### Computed Fermi velocity and density of states near the Fermi level for crystals of space group R-3m

I computed the Fermi velocity and density of states near the Fermi level for 8 crystals of space group R-3m with TPSS, using VASP 6.6.1, and collect the results in the following table. Before these calculations, I relaxed the crystal structures with PBEsol. I obtained the mean atomic mass from the formula of each crystal, not from the calculations.

```json
[
  {"crystal": "In2CO", "mean Fermi velocity (×10⁵ m/s)": 4.916, "DOS within 0.2 eV of the Fermi level (states/eV per atom)": 0.184, "mean atomic mass (u)": 64.4},
  {"crystal": "Cd2TeS", "mean Fermi velocity (×10⁵ m/s)": 5.186, "DOS within 0.2 eV of the Fermi level (states/eV per atom)": 0.225, "mean atomic mass (u)": 96.1},
  {"crystal": "AlAg", "mean Fermi velocity (×10⁵ m/s)": 9.423, "DOS within 0.2 eV of the Fermi level (states/eV per atom)": 0.341, "mean atomic mass (u)": 67.4},
  {"crystal": "TaVC2", "mean Fermi velocity (×10⁵ m/s)": 4.995, "DOS within 0.2 eV of the Fermi level (states/eV per atom)": 0.402, "mean atomic mass (u)": 64.0},
  {"crystal": "AlRe3", "mean Fermi velocity (×10⁵ m/s)": 4.743, "DOS within 0.2 eV of the Fermi level (states/eV per atom)": 0.721, "mean atomic mass (u)": 146.4},
  {"crystal": "TaVTe2", "mean Fermi velocity (×10⁵ m/s)": 3.230, "DOS within 0.2 eV of the Fermi level (states/eV per atom)": 1.196, "mean atomic mass (u)": 121.8},
  {"crystal": "CoRh", "mean Fermi velocity (×10⁵ m/s)": 3.711, "DOS within 0.2 eV of the Fermi level (states/eV per atom)": 1.408, "mean atomic mass (u)": 80.9},
  {"crystal": "HfTi", "mean Fermi velocity (×10⁵ m/s)": 3.787, "DOS within 0.2 eV of the Fermi level (states/eV per atom)": 1.590, "mean atomic mass (u)": 113.2}
]
```

In most cases, the crystal with the higher Fermi velocity has the lower density of states near the Fermi level. I note an exception in AlAg and In2CO: AlAg has the higher Fermi velocity (9.423 ×10⁵ m/s, against 4.916 ×10⁵ m/s for In2CO), while its density of states near the Fermi level of 0.341 states/eV per atom is higher than the 0.184 states/eV per atom of In2CO. I find the highest Fermi velocity for AlAg (9.423 ×10⁵ m/s) and the lowest for TaVTe2 (3.230 ×10⁵ m/s).